Calculated density of states near the Fermi level and density of crystals that contain yttrium

Listed are 17 crystals that contain yttrium with their density of states near the Fermi level and density, as calculated with r2SCAN in GPAW.

```
crystal	DOS within 0.2 eV of the Fermi level (states/eV per atom)	density (g/cm³)
YBi (rock salt)	0.114	7.8
Ca2YPC (P4/mmm)	0.117	3.2
YGa2 (P6/mmm)	0.360	6.0
BaYCu2O5 (P4/mmm)	0.442	6.4
Y3PbC (Pm-3m)	0.449	6.8
YCu5 (P6/mmm)	0.483	7.7
YNi2B2C (I4/mmm)	0.487	6.2
YPt2 (cubic Laves)	0.518	14.2
YAu (CsCl type)	0.524	10.3
YCu (CsCl type)	0.554	6.1
YTe (rock salt)	0.569	6.1
YNi2Si2 (I4/mmm)	0.581	5.9
YGa6 (Pm-3m)	0.624	4.2
YMgScOs (F-43m)	0.654	7.1
YRh3B (Pm-3m)	0.685	9.3
LiY2Pt (Heusler)	0.713	7.2
YAg (Cmcm)	0.791	6.6
```

Density of states near the Fermi level and density are not clearly related in these crystals. YBi has the lowest density of states near the Fermi level (0.114 states/eV per atom), and YAg the highest (0.791 states/eV per atom). For the 3 crystals that contain carbon, the mean density of states near the Fermi level is 0.351 states/eV per atom, against 0.544 states/eV per atom for the others.